This entry collects electron affinity, ionisation energy and band gap for 10 films with (110) faces. None of the values is measured: I calculated all of them in VASP with MS2. Before these calculations I relaxed the crystal structures with a different method, PBE.

<table>
<tr><th>crystal</th><th>crystal structure</th><th>film</th><th>electron affinity (eV)</th><th>ionisation energy (eV)</th><th>band gap (eV)</th></tr>
<tr><td>Al2B5N7(110)</td><td>–</td><td>9 Å, Al at the surface</td><td>2.52</td><td>2.94</td><td>0.4</td></tr>
<tr><td>MgO(110)</td><td>rock salt</td><td>9.0 Å</td><td>2.54</td><td>4.77</td><td>2.2</td></tr>
<tr><td>AlSb(110)</td><td>zinc blende</td><td>13.2 Å</td><td>4.16</td><td>5.12</td><td>1.0</td></tr>
<tr><td>Cd3TeSe2(110)</td><td>–</td><td>13 Å, Te at the surface</td><td>4.30</td><td>5.41</td><td>1.1</td></tr>
<tr><td>CdTe(110)</td><td>zinc blende</td><td>11.7 Å</td><td>3.94</td><td>5.42</td><td>1.5</td></tr>
<tr><td>CdSe(110)</td><td>–</td><td>13 Å, Se at the surface</td><td>4.50</td><td>5.90</td><td>1.4</td></tr>
<tr><td>Cd3Se2S(110)</td><td>–</td><td>13 Å, S at the surface</td><td>4.55</td><td>5.92</td><td>1.4</td></tr>
<tr><td>NaCl(110)</td><td>rock salt</td><td>8.1 Å</td><td>1.70</td><td>6.59</td><td>4.9</td></tr>
<tr><td>BN(110)</td><td>–</td><td>9 Å, B at the surface</td><td>4.06</td><td>6.83</td><td>2.8</td></tr>
<tr><td>SiS2(110)</td><td>I-42d</td><td>14.0 Å</td><td>4.16</td><td>7.01</td><td>2.8</td></tr>
</table>

I find the largest band gap for NaCl(110) and the smallest for Al2B5N7(110), at 4.9 eV and 0.4 eV respectively. Where one crystal has a higher ionisation energy than another, its band gap is usually larger too. CdSe(110) has a higher ionisation energy than MgO(110) (5.90 eV against 4.77 eV), yet its band gap is smaller: 1.4 eV against 2.2 eV.